## Crystals that contain selenium, computed band gap, effective hole mass and effective electron mass

Calculated values of band gap, effective hole mass and effective electron mass for 14 crystals that contain selenium follow. Method: PBEsol. Program: GPAW. The structures used here were first relaxed with r2SCAN.

| crystal | structure | band gap (eV) | hole mass (mₑ) | electron mass (mₑ) |
|---|---|---|---|---|
| VCu3SeS3 | R3m | 0.910 | 0.667 | 1.555 |
| Ca3SeS2 | P-6m2 | 1.847 | 0.684 | 0.578 |
| CuBSeS | P-4 | 1.702 | 0.582 | 0.496 |
| BaHgGeSe4 | Ama2 | 1.274 | 0.742 | 0.466 |
| GeSnTeSe | R3m | 0.390 | 0.207 | 0.368 |
| Li2In2SeS3 | C2 | 1.960 | 0.559 | 0.263 |
| K2Sn2Se5 | C2/c | 0.890 | 0.996 | 0.213 |
| LiInSe2 | I4/mcm | 1.137 | 0.544 | 0.183 |
| Mg3ZnSe4 | P-43m | 2.008 | 0.400 | 0.160 |
| AlCuSeS | P-4 | 1.290 | 0.531 | 0.156 |
| Zn3CdTeSeS2 | Cm | 0.387 | 0.239 | 0.107 |
| Zn6Se5S | Cm | 1.239 | 0.236 | 0.101 |
| Zn3CdTeSe2S | Cm | 0.778 | 0.216 | 0.088 |
| GaCuSeS | P-4 | 0.437 | 0.221 | 0.071 |

GeSnTeSe sits at the bottom in effective hole mass with 0.207 mₑ. K2Sn2Se5 sits at the top with 0.996 mₑ. In most cases, the effective hole mass is larger where the effective electron mass is larger.

GeSnTeSe has a larger effective electron mass than AlCuSeS (0.368 mₑ against 0.156 mₑ). Its effective hole mass is nevertheless smaller: 0.207 mₑ against 0.531 mₑ. The 3 crystals that contain tellurium have a mean effective hole mass of 0.221 mₑ, the others one of 0.560 mₑ.